This table brings together the band gap, maximum zone-centre phonon frequency without LO shift and density of 11 crystals that contain sulfur. The numbers come from calculations with PBE in VASP.

```
crystal     structure  band gap (eV)  max. phonon at Γ, no LO shift (cm⁻¹)  density (g/cm³)
ScCuS2           P3m1          0.884                                 353.8             3.90
Li2CS3       P6_3/mcm          0.000                                 856.5             2.08
Cd6TeSe2S3       P31m          0.505                                 248.2             5.06
CdHgSeS          Pmm2          0.000                                 233.9             6.20
HfTiS4           Cmmm          0.000                                 396.1             4.60
Sc2SO2         I4/mmm          1.737                                 606.1             3.57
In2S3             R-3          0.344                                 306.8             4.53
Cd2Hg2TeS3       P3m1          0.000                                 266.6             6.09
InAgS2          I-42d          0.341                                 300.2             4.72
Mg3Se2S         P-6m2          1.769                                 353.3             3.61
Zr3Te2S           R32          0.000                                 246.8             6.98
```

As a rule, though not without exceptions, a crystal with a higher density in this table has a lower maximum zone-centre phonon frequency without LO shift. Not every crystal fits, though. HfTiS4 has a density of 4.60 g/cm³ against 3.61 g/cm³ for Mg3Se2S, but its maximum zone-centre phonon frequency without LO shift, at 396.1 cm⁻¹, is higher than the 353.3 cm⁻¹ of Mg3Se2S. A nearly equal density, 3.57 g/cm³ for Sc2SO2 and 3.61 g/cm³ for Mg3Se2S, does not mean a similar maximum zone-centre phonon frequency without LO shift: here it is 606.1 cm⁻¹ against 353.3 cm⁻¹. The highest maximum zone-centre phonon frequency without LO shift belongs to Li2CS3 and the lowest maximum zone-centre phonon frequency without LO shift to CdHgSeS, with 856.5 cm⁻¹ and 233.9 cm⁻¹ respectively. For the 3 entries that contain cadmium, the mean maximum zone-centre phonon frequency without LO shift comes to 249.6 cm⁻¹, while the remaining crystals average 427.4 cm⁻¹.